For 8 films that contain nitrogen, the table lists work function, surface energy and density of states near the Fermi level as calculated at the LDA level in VASP 6.6.1.

```
crystal          crystal structure    film  work function (eV)  surface energy (J/m²)  DOS within 0.2 eV of the Fermi level (states/eV per atom)
Cu2IN(100)                   I-4m2   5.3 Å                5.41                    0.6                                                       0.59
TiN(001)                 rock salt  12.6 Å                3.21                    1.7                                                       0.34
TaWN2(11-20)                  P3m1   6.0 Å                4.17                    1.7                                                       0.36
ZrMo2N3(10-10)              P6_322   8.7 Å                3.50                    2.6                                                       0.47
Mo2N(10-11)                   R-3m   9.8 Å                4.32                    2.8                                                       0.65
HfTiTaN3(11-20)               P3m1   7.7 Å                3.89                    3.1                                                       0.51
Zr2HfN3(10-10)               P-3m1   8.3 Å                4.01                    3.1                                                       0.50
TaNbN2(100)                   Imm2   4.4 Å                4.23                    3.5                                                       0.82
```

Where the work function is larger, the density of states near the Fermi level tends to be higher too. Cu2IN(100) goes against this. Its work function is larger than that of TaNbN2(100) (5.41 eV against 4.23 eV), yet its density of states near the Fermi level is lower (0.59 states/eV per atom against 0.82 states/eV per atom). I find the largest value of density of states near the Fermi level for TaNbN2(100), 0.82 states/eV per atom, and the smallest for TiN(001), 0.34 states/eV per atom.